**Volume per atom and density for a set of crystals of two elements**

Data: volume per atom and density of 9 crystals of two elements, each value calculated in GPAW with PBE+D4.

| crystal | volume per atom (Å³) | density (g/cm³) |
|---|---|---|
| HfO2 (P4_2/nmc) | 11.15 | 10.4 |
| GdIn3 (Cu3Au type) | 24.21 | 8.6 |
| DyS (CsCl type) | 19.59 | 8.2 |
| CuO (WC type) | 9.52 | 6.9 |
| CoO (rock salt) | 9.42 | 6.6 |
| GaN (P6_3mc) | 11.14 | 6.2 |
| ZrB2 (P6/mmm) | 10.01 | 6.2 |
| GeSe (Pnma) | 22.20 | 5.7 |
| BeTe (zinc blende) | 21.88 | 5.2 |

The volume per atom does not follow the density in any evident way in this table. To obtain the density in g/cm³, divide the mean atomic mass in u by the volume per atom in Å³ and multiply by 1.6605.